Calculated substitution energy and change in volume per atom for bismuth-doped crystals

The following substitution energy and change in volume per atom of 8 bismuth-doped crystals were calculated with GPAW 26.7.0 at the PBEsol level.

| crystal | crystal structure | defect | substitution energy (eV) | change in volume (%) |
|---|---|---|---|---|
| AlGaTeS2 | Imm2 | Bi-doped, cell of 30 atoms | 1.163 | 0.0 |
| Ba2GeTe2Se2 | P2_1/m | Bi-doped, cell of 28 atoms | 1.644 | 0.3 |
| SrGaGeH | P3m1 | Bi-doped, cell of 36 atoms | 3.802 | 0.4 |
| SnPbTeS | R3m | Bi-doped, cell of 28 atoms | 0.720 | 0.5 |
| Si5Ge | C2/m | Bi-doped, cell of 36 atoms | 1.330 | 1.6 |
| CdAs2 | I4_122 | Bi-doped, cell of 24 atoms | 0.394 | 1.9 |
| Si2Ge2SnC | P3m1 | Bi-doped, cell of 24 atoms | 1.584 | 3.0 |
| ZnS | P6_3mc | Bi-doped, cell of 32 atoms | 3.504 | 3.6 |

No clear link between change in volume per atom and substitution energy appears among these crystals. The substitution energy ranges from 0.394 eV for Bi-doped CdAs2 to 3.802 eV for Bi-doped SrGaGeH. The defects are neutral, and their energies are for atoms exchanged with the pure elements.